Films that contain zinc: mean nearest-neighbour distance and surface energy

Below are mean nearest-neighbour distance and surface energy of 18 films that contain zinc. None of the values is measured. They were computed in the chgnet package with CHGNet 0.3.0.

```
crystal,crystal structure,film,mean nearest-neighbour distance (Å),surface energy (J/m²)
Zn2CdTe3(11-20),P3m1,6.7 Å,2.648,0.074
ZnTe(110),zinc blende,8.7 Å,2.617,0.087
Mg3ZnCd2Te6(010),Cm,20.4 Å,2.748,0.142
Ca2Zn2SeS3(11-20),P3m1,4.2 Å,2.428,0.161
ZnCd3Se2S2(010),Cm,10.4 Å,2.470,0.182
Zn2BeTeSe2(11-20),P3m1,6.0 Å,2.326,0.265
ZnSe(10-10),wurtzite,10.5 Å,2.432,0.275
Zn2SeS(11-20),R3m,7.8 Å,2.342,0.291
Zn3SeS2(11-20),R3m,5.8 Å,2.324,0.316
ZnS(11-20),wurtzite,5.8 Å,2.303,0.387
ZnCdO2(11-20),R3m,6.9 Å,1.990,0.494
Mg3ZnO4(110),P4/mmm,4.2 Å,2.111,0.733
Sr2ZnWO6(010),P2_1/c,5.6 Å,1.956,0.748
ZnWO4(001),P2/c,12.3 Å,1.898,0.769
ZnBeO2(110),I-42d,9.0 Å,1.701,0.804
MgZnO2(010),Pmc2_1,11.2 Å,1.955,1.132
V2ZnAl(110),P4/mmm,7.3 Å,2.528,1.189
Mg2ZnO3(10-10),P-3m1,5.2 Å,1.974,1.888
```

The trend is negative. A higher surface energy usually comes with a smaller mean nearest-neighbour distance. Not every pair fits. For V2ZnAl(110), the surface energy is 1.189 J/m², higher than the 0.387 J/m² of ZnS(11-20). Its mean nearest-neighbour distance of 2.528 Å is larger than the 2.303 Å of ZnS(11-20). The largest mean nearest-neighbour distance belongs to Mg3ZnCd2Te6(010), at 2.748 Å. The smallest belongs to ZnBeO2(110), at 1.701 Å.